Point defects in crystals that contain oxygen compared by distance to the site's neighbours, maximum atomic spin moment and maximum gap near the Fermi level

The table below gives the calculated distance to the site's neighbours, maximum atomic spin moment and maximum gap near the Fermi level of 16 point defects in crystals that contain oxygen, obtained with PBE in VASP.

```
crystal    crystal structure                                            defect  mean distance to neighbours (Å)  max. spin moment of an atom (μB)  max. gap near the Fermi level (eV)
ZnO              zinc blende                        Au-doped, cell of 32 atoms                             2.28                             0.291                                 0.4
Zr3HfO8                P-4m2                                           8.33% Y                             2.26                             0.044                                 4.2
La2O3                   Ia-3                        Ti-doped, cell of 40 atoms                             2.18                             0.771                                 3.1
MgO                rock salt                        Fe-doped, cell of 54 atoms                             2.16                             3.516                                 1.4
Mg5ZnO6                 P2/m                         N-doped, cell of 24 atoms                             2.15                             0.463                                 2.3
ZnGeO3                   R-3                                           12.5% B                             2.15                             0.188                                 1.9
YNbSi2O8                 I-4                        In-doped, cell of 24 atoms                             2.11                             0.188                                 2.3
HfSiO4                P6_3mc                                            25% In                             2.05                             0.240                                 3.5
MgZnO2                   R3m  25% Li, +0.8% biaxial strain in the (0001) plane                             2.03                             0.218                                 1.8
VInB2O6                  R-3                        Ti-doped, cell of 40 atoms                             2.02                             1.994                                 2.3
TaNbAl2O8                 Cm                         F-doped, cell of 36 atoms                             2.02                             0.696                                 3.2
AlGaIn2O6              P-6m2                         N-doped, cell of 30 atoms                             1.96                             0.550                                 1.2
GeSnO4                  Cmmm                        Cr-doped, cell of 24 atoms                             1.95                             1.970                                 0.4
SrCu2O2             I4_1/amd                                           12.5% N                             1.81                             0.250                                 1.5
LaScSi2O7                 C2                                           14.3% N                             1.72                             0.533                                 2.7
SiO2                  P6_322                         B-doped, cell of 36 atoms                             1.46                             0.194                                 5.2
```

Knowing the distance to the site's neighbours of a crystal here says little about its maximum atomic spin moment. The 4 crystals that contain silicon have a mean distance to the site's neighbours of 1.83 Å, against 2.08 Å for the rest.